**Calculated minimum direct gaps of crystals of space group C2/m**

The table lists the minimum direct gaps of 11 crystals of space group C2/m, as calculated with PBE0 in the unnamed code. Prior to these calculations, the structures were relaxed with PBEsol. The mean atomic mass listed in the table is obtained from the formula alone.

\begin{tabular}{lrr}
\hline
crystal & mean atomic mass (u) & minimum direct gap (eV) \\
\hline
Tl2BiSbTe4 & 156.2 & 0.870 \\
Nb4Cu2O11 & 39.7 & 2.417 \\
Cs2BiSbTe4 & 138.4 & 2.456 \\
K2BiSbTe4 & 114.9 & 2.502 \\
Sc3Al2InN6 & 32.3 & 2.667 \\
Nb4Ag2O11 & 44.9 & 3.844 \\
Na2Cu2TeO6 & 36.1 & 4.593 \\
Na2Nb4O11 & 34.9 & 4.971 \\
Li2Nb4O11 & 33.0 & 4.976 \\
Na2HfZnO4 & 44.2 & 5.801 \\
Al2Ga2SiO8 & 26.9 & 6.272 \\
\hline
\end{tabular}

A general tendency is observed for the mean atomic mass to fall as the minimum direct gap rises. The tendency is not followed by Na2HfZnO4 and Sc3Al2InN6. Although the minimum direct gap of Na2HfZnO4 is larger (5.801 eV against 2.667 eV), its mean atomic mass is higher than that of Sc3Al2InN6 (44.2 u against 32.3 u). With 6.272 eV, the minimum direct gap of Al2Ga2SiO8 is the largest in the table. That of Tl2BiSbTe4, 0.870 eV, is the smallest. Nb4Cu2O11 and Cs2BiSbTe4 are nearly alike in minimum direct gap (2.417 eV and 2.456 eV) yet differ clearly in mean atomic mass (39.7 u and 138.4 u).